# The band gap, effective hole mass and effective electron mass of crystals that contain magnesium

This section records the band gap, effective hole mass and effective electron mass calculated for 7 crystals that contain magnesium. All values came from LDA calculations carried out in CP2K.

```json
[
  {"crystal": "MgZnSe2", "structure": "P3m1", "band gap (eV)": 1.5, "hole mass (mₑ)": 0.308, "electron mass (mₑ)": 0.12},
  {"crystal": "Mg3Cd3Se2S4", "structure": "P3m1", "band gap (eV)": 1.5, "hole mass (mₑ)": 0.475, "electron mass (mₑ)": 0.15},
  {"crystal": "MgAl2Se2S2", "structure": "R-3m", "band gap (eV)": 2.1, "hole mass (mₑ)": 1.053, "electron mass (mₑ)": 0.19},
  {"crystal": "Mg2SeS", "structure": "Cm", "band gap (eV)": 2.6, "hole mass (mₑ)": 0.602, "electron mass (mₑ)": 0.21},
  {"crystal": "Mg2AlAgS4", "structure": "I-42m", "band gap (eV)": 2.2, "hole mass (mₑ)": 1.635, "electron mass (mₑ)": 0.22},
  {"crystal": "CsMgBr3", "structure": "P6_3/mmc", "band gap (eV)": 3.9, "hole mass (mₑ)": 1.048, "electron mass (mₑ)": 0.28},
  {"crystal": "MgS", "structure": "rock salt", "band gap (eV)": 2.5, "hole mass (mₑ)": 0.491, "electron mass (mₑ)": 0.32}
]
```

Splitting the table gave a mean band gap of 1.9 eV for the 4 crystals that contain selenium and of 2.9 eV for the others. The table showed a tendency for the effective electron mass to be larger in crystals where the band gap was larger. Compared with Mg2AlAgS4, Mg2SeS had a larger band gap, 2.6 eV against 2.2 eV, and yet a smaller effective electron mass, 0.21 mₑ against 0.22 mₑ, contrary to the tendency.